The following values of the band gap, ionisation energy and electron affinity refer to 8 sheets that contain hydrogen and were obtained from HSE06@PBE calculations performed with GPAW 26.7.0. The calculations start from structures that had already been relaxed at the r2SCAN+D3(BJ) level.

| crystal | form | band gap (eV) | ionisation energy (eV) | electron affinity (eV) |
|---|---|---|---|---|
| ZnH2O2 | 2 layers | 4.221 | 5.391 | 1.170 |
| ZnCdH4O4 | 2 layers | 3.830 | 5.411 | 1.581 |
| SiH | 4 layers | 2.784 | 5.523 | 2.740 |
| CdH2O2 | single layer | 3.899 | 5.732 | 1.833 |
| CaH2O2 | single layer | 5.376 | 6.341 | 0.965 |
| LiHO | single layer | 5.618 | 6.564 | 0.946 |
| SnH4N2F2 | single layer | 4.995 | 6.867 | 1.871 |
| AlHO2 | single layer | 5.875 | 6.932 | 1.056 |

Taken as a whole, the data suggest that a larger band gap is usually accompanied by a higher ionisation energy. ZnH2O2 and SiH illustrate that the relation is not strict: ZnH2O2 has the larger band gap of the two (4.221 eV against 2.784 eV), yet the lower ionisation energy (5.391 eV against 5.523 eV). At the upper end of the band gap values stands AlHO2, with 5.875 eV. At the lower end stands SiH, with 2.784 eV.